# Density of states near the Fermi level and distance to the site's neighbours of point defects in crystals that contain selenium

The table holds 10 point defects in crystals that contain selenium. It lists their density of states near the Fermi level and distance to the site's neighbours. The unnamed code was used to compute these with PBEsol.

| crystal | crystal structure | defect | DOS within 0.4 eV of the Fermi level (states/eV per atom) | mean distance to neighbours (Å) |
|---|---|---|---|---|
| Cd2SnSeS2 | I4mm | Al-doped, cell of 30 atoms | 0.089 | 2.50 |
| InCuSe2 | R3m | Ga-doped, cell of 28 atoms | 0.155 | 2.47 |
| Cd2SnSe2S | P3m1 | 25% Ga | 0.201 | 2.76 |
| InAgSe2 | P4/nmm | Hg-doped, cell of 32 atoms | 0.290 | 2.87 |
| Rh3Se8 | R-3 | Ni-doped, cell of 33 atoms | 0.326 | 2.44 |
| Ti2TaSe6 | – | 8.33% P, sheet | 0.364 | 2.38 |
| PtSe | P4_2/mmc | As-doped, cell of 32 atoms | 0.421 | 2.40 |
| VSe2 | – | Al-doped, sheet, cell of 36 atoms | 0.573 | 2.49 |
| TiSnSe | P3m1 | 25% In | 0.617 | 3.19 |
| TiSe | Pnma | 6.25% Sn | 0.630 | 2.83 |

In this table, the distance to the site's neighbours and the density of states near the Fermi level show no clear relation. Of all crystals here, TiSe with 6.25% Sn has the highest density of states near the Fermi level. Its value is 0.630 states/eV per atom. The lowest density of states near the Fermi level is that of Al-doped Cd2SnSeS2, at 0.089 states/eV per atom.